Crystals that contain silicon: density and volume per atom

This entry collects the density and volume per atom of 10 crystals that contain silicon. All values come from SCAN calculations run in VASP 6.6.1.

```
crystal,structure,density (g/cm³),volume per atom (Å³)
Ni2PtSi6,P-3m1,6.36,13.946
CoSi,P2_13,6.95,10.399
Si3Bi4,P-43m,7.11,30.703
VMo4Si10,I4/mmm,6.02,13.154
TaCo2Si2,I4/mmm,9.60,12.286
SiGe5N8,Pm,4.91,12.166
ZrHfSiGeO8,I-4m2,6.14,11.239
Si2Ge3SnPbC,Pm,5.61,22.657
Si3GeC2,P3m1,3.85,13.008
Si2Pb,P3m1,5.66,25.739
```

Whatever the density, the volume per atom varies without any evident dependence on it in this set. The density of a crystal follows from the mean atomic mass and the volume per atom: dividing the first, in u, by the second, in Å³, and multiplying by 1.6605 yields g/cm³. Averaged over the 4 crystals that contain germanium, the density is 5.13 g/cm³, against 6.95 g/cm³ for the rest. No crystal here exceeds TaCo2Si2 in density, and none falls below Si3GeC2, whose value of 3.85 g/cm³ compares with 9.60 g/cm³ for TaCo2Si2.